Calculated shear modulus and Poisson's ratio of 11 crystals that contain niobium are given below. Method: PET-OMAD-S. Program: UPET. Mean atomic masses are taken from the formulas, not from the calculations. Some of these crystals exist only on paper. The calculations do not show whether each can be made.

| crystal | structure | mean atomic mass (u) | shear modulus (GPa) | Poisson's ratio |
|---|---|---|---|---|
| Ta5Nb | P2/m | 166 | 26.43 | 0.427 |
| ZrNbPd2Si4 | Pm | 64 | 43.67 | 0.369 |
| Na2Nb3TeS6 | P-62m | 54 | 19.70 | 0.368 |
| TiNbC | R3m | 51 | 51.75 | 0.358 |
| TaNbBi2 | Pc | 173 | 42.61 | 0.339 |
| NbPdSi | Pnma | 76 | 80.27 | 0.316 |
| Nb6AlAs | Pm-3 | 82 | 64.35 | 0.313 |
| Nb2SiC | P4/mmm | 56 | 89.98 | 0.310 |
| Nb3CN2 | C2/m | 53 | 131.86 | 0.301 |
| Li2NbF6 | P-31m | 25 | 31.64 | 0.273 |
| ZrNbCN | P3m1 | 53 | 144.42 | 0.259 |

Crystals with a higher Poisson's ratio mostly have a lower shear modulus. NbPdSi and Li2NbF6 depart from this. The Poisson's ratio of NbPdSi is higher (0.316 against 0.273), but its shear modulus is higher (80.27 GPa against 31.64 GPa).

Of the crystals listed, 4 contain carbon. Their mean shear modulus is 104.50 GPa, against 44.10 GPa for the others. The highest shear modulus belongs to ZrNbCN, at 144.42 GPa. The lowest belongs to Na2Nb3TeS6, at 19.70 GPa.